## The volume per atom and density of crystals that contain lead as calculated

The table below lists the volume per atom and density of 11 crystals that contain lead, as I calculated them with r2SCAN in VASP.

```json
[
  {"crystal": "Rb2PbPBr", "structure": "Cmmm", "volume per atom (Å³)": 39.000, "density (g/cm³)": 4.16},
  {"crystal": "Cd4Pb2Se3S3", "structure": "P3m1", "volume per atom (Å³)": 30.244, "density (g/cm³)": 5.48},
  {"crystal": "AgPbAsS3", "structure": "P2_1/c", "volume per atom (Å³)": 23.612, "density (g/cm³)": 5.70},
  {"crystal": "CaPbF4", "structure": "P4/mmm", "volume per atom (Å³)": 15.352, "density (g/cm³)": 5.83},
  {"crystal": "CdPb2S3", "structure": "Immm", "volume per atom (Å³)": 24.542, "density (g/cm³)": 7.03},
  {"crystal": "SnPb4Te2S3", "structure": "I4mm", "volume per atom (Å³)": 29.609, "density (g/cm³)": 7.28},
  {"crystal": "LaZn3SiPb", "structure": "P6_3/mmc", "volume per atom (Å³)": 21.115, "density (g/cm³)": 7.48},
  {"crystal": "SiPbC2", "structure": "P6_3mc", "volume per atom (Å³)": 14.271, "density (g/cm³)": 7.54},
  {"crystal": "TiPbBi2O6", "structure": "R3", "volume per atom (Å³)": 14.940, "density (g/cm³)": 8.55},
  {"crystal": "GePb3C2", "structure": "P3m1", "volume per atom (Å³)": 23.013, "density (g/cm³)": 8.64},
  {"crystal": "SnPbO3", "structure": "cubic perovskite", "volume per atom (Å³)": 13.447, "density (g/cm³)": 9.23}
]
```

The density and the volume per atom tend to move in opposite directions, with some exceptions. The tendency does not hold for SnPb4Te2S3 and AgPbAsS3. The density of SnPb4Te2S3 is higher (7.28 g/cm³ against 5.70 g/cm³), but its volume per atom (29.609 Å³) is larger than that of AgPbAsS3 (23.612 Å³). The mean atomic mass explains the result. For SnPb4Te2S3 it is 129.9 u, for AgPbAsS3 only 81.0 u, and this outweighs the larger volume per atom of SnPb4Te2S3, so SnPb4Te2S3 is the denser of the two.